### Computed density of states near the Fermi level, band gap and surface energy for films that contain antimony

This table holds density of states near the Fermi level, band gap and surface energy for 15 films that contain antimony. The calculations used PBEsol as implemented in GPAW 26.7.0.

| crystal | crystal structure | film | DOS within 0.2 eV of the Fermi level (states/eV per atom) | band gap (eV) | surface energy (J/m²) |
|---|---|---|---|---|---|
| Rb2SbBr6(111) | Fm-3m | 18.4 Å | 0.323 | 0.0 | 0.059 |
| Rb2SbCl6(111) | Fm-3m | 5.8 Å | 0.354 | 0.0 | 0.060 |
| Ni3Sb4(001) | C2/m | 5.2 Å | 0.447 | 0.0 | 0.390 |
| In2SbAs(010) | Cm | 11.4 Å | 0.443 | 0.0 | 0.426 |
| GaAlSb2(010) | Cm | 11.0 Å | 0.379 | 0.0 | 0.445 |
| MgIn2Sb(010) | Cm | 4.1 Å | 0.507 | 0.0 | 0.512 |
| CdAgSb(110) | half-Heusler | 11.6 Å | 0.368 | 0.0 | 0.649 |
| CoNiSbI(11-20) | P3m1 | 5.9 Å | 0.641 | 0.0 | 0.662 |
| CaSb2(010) | Cmcm | 6.4 Å | 0.833 | 0.0 | 0.805 |
| Cr2SbAs(100) | Pmn2_1 | 3.6 Å | 0.536 | 0.0 | 0.909 |
| LaCuSb2(100) | P4/nmm | 8.7 Å | 0.376 | 0.0 | 0.922 |
| TiSb2(101) | I4/mcm | 10.8 Å | 0.632 | 0.0 | 1.100 |
| FeSb2(010) | Pnnm | 9.7 Å | 0.732 | 0.0 | 1.222 |
| InNi2Sb(100) | Pmn2_1 | 5.8 Å | 0.649 | 0.0 | 1.311 |
| Y2Mn2AlSb(010) | Amm2 | 5.9 Å | 0.970 | 0.0 | 1.423 |

A higher surface energy tends to go with a higher density of states near the Fermi level. CdAgSb(110) and Ni3Sb4(001) break the trend. With 0.649 J/m², the surface energy of CdAgSb(110) is higher than the 0.390 J/m² of Ni3Sb4(001). The density of states near the Fermi level of CdAgSb(110) is lower, though: 0.368 states/eV per atom against 0.447 states/eV per atom. Across the table, the surface energy ranges from 0.059 J/m² for Rb2SbBr6(111) to 1.423 J/m² for Y2Mn2AlSb(010).